Crystals of space group P422: computed formation energy, density and mean nearest-neighbour distance

We calculated the formation energy, density and mean nearest-neighbour distance of 11 crystals of space group P422. The method was SevenNet-l3i5, and the program was SevenNet. The results are in the table.

```
crystal,formation energy (eV/atom),density (g/cm³),mean nearest-neighbour distance (Å)
Hf8AlGa3,-0.3821,11.537,2.7869
Hf8Al3Ga,-0.3164,10.797,2.7959
ZrHfNb2O8,-2.8332,7.123,2.0395
Cr8BC3,-0.2016,7.019,2.1168
ZrMoTe8,-0.3377,6.473,2.9067
ZrHfTi2O8,-3.1985,6.367,1.9301
ZrHfSi2O8,-3.0034,6.305,1.7722
ZrMoSe8,-0.5238,5.687,2.5747
BaAl4PbTe8,-0.6836,5.020,2.7851
CsK3Ag4F12,-1.9099,4.376,2.3820
ZrMoS8,-0.5117,3.732,2.2477
```

We saw a tendency in the table. Where the mean nearest-neighbour distance was larger, the formation energy was mostly higher too. An exception appeared with BaAl4PbTe8. Its mean nearest-neighbour distance of 2.7851 Å exceeded the 2.1168 Å of Cr8BC3. Its formation energy of −0.6836 eV/atom was nonetheless lower than that of Cr8BC3, which was −0.2016 eV/atom. The mean formation energy was −3.0117 eV/atom for the 3 crystals that contain oxygen. It was −0.6083 eV/atom for all other crystals. Down one group, the formation energy showed no steady trend: ZrMoS8 −0.5117 eV/atom, ZrMoSe8 −0.5238 eV/atom, ZrMoTe8 −0.3377 eV/atom. Of all the crystals, Cr8BC3 reached the highest formation energy: −0.2016 eV/atom. ZrHfTi2O8 had the lowest formation energy: −3.1985 eV/atom.